### A table of substitution energy, density of states near the Fermi level and change in volume per atom for phosphorus-doped crystals

The table lists substitution energy, density of states near the Fermi level and change in volume per atom for 8 phosphorus-doped crystals. All values were obtained from r2SCAN calculations in the unnamed code.

```
crystal    crystal structure                     defect  substitution energy (eV)  DOS within 0.4 eV of the Fermi level (states/eV per atom)  change in volume (%)
SrCaRu2O6               Amm2  P-doped, cell of 30 atoms                      5.07                                                        0.6                   4.9
RuB2                    Pmmn  P-doped, cell of 24 atoms                      1.51                                                        0.3                   3.7
Nb3Te                  Pm-3n  P-doped, cell of 32 atoms                     -0.92                                                        0.5                  -1.5
ScB2                  P6/mmm  P-doped, cell of 24 atoms                     -0.24                                                        0.3                   2.6
VSiC2                   P3m1  P-doped, cell of 48 atoms                      0.70                                                        0.4                  -0.3
CoPtO2                  R-3m  P-doped, cell of 28 atoms                      3.74                                                        0.4                   3.4
V5S4                    I4/m  P-doped, cell of 27 atoms                      0.41                                                        0.6                   0.2
Ti2C                    R-3m  P-doped, cell of 36 atoms                      0.74                                                        0.6                   2.2
```

We find the smallest change in volume per atom for P-doped Nb3Te, -1.5 %, and the largest for P-doped SrCaRu2O6, 4.9 %. A larger change in volume per atom mostly goes with a higher substitution energy, though not in every case. For P-doped ScB2 and P-doped VSiC2, the trend is reversed: 2.6 % against -0.3 % in change in volume per atom, but -0.24 eV against 0.70 eV in substitution energy, so the substitution energy of P-doped ScB2 is lower.

Here the defects carry no charge, and their energies assume atoms are exchanged with the pure elements.